We computed the band gap and effective hole mass of 7 crystals of four elements with SCAN in VASP. The values are listed below. Before these calculations, the structures were relaxed with a different method, r2SCAN. The mean atomic mass is given for reference. It depends only on the formula and was not computed.

| crystal | band gap (eV) | mean atomic mass (u) | hole mass (mₑ) |
|---|---|---|---|
| ZrHfSi2O8 (Amm2) | 3.50 | 37.8 | 1.5 |
| ZrTiGe2O6 (Amm2) | 2.74 | 38.0 | 0.8 |
| Y2Sc2InN5 (C2/m) | 1.16 | 45.3 | 0.6 |
| AlGa3SbP3 (Pmm2) | 0.90 | 56.4 | 0.2 |
| AlGa2As2P (Cm) | 1.65 | 57.9 | 0.2 |
| CaHf2PbO6 (I-42m) | 3.76 | 70.0 | 1.4 |
| Cd4TeSe2S (P1) | 0.92 | 95.9 | 0.3 |

In most cases, a larger band gap goes together with a larger effective hole mass. The trend does not hold for AlGa2As2P and Cd4TeSe2S. Although AlGa2As2P has the larger band gap of the two (1.65 eV against 0.92 eV), its effective hole mass is smaller than that of Cd4TeSe2S (0.2 mₑ against 0.3 mₑ). The band gap is largest for CaHf2PbO6 (3.76 eV) and smallest for AlGa3SbP3 (0.90 eV).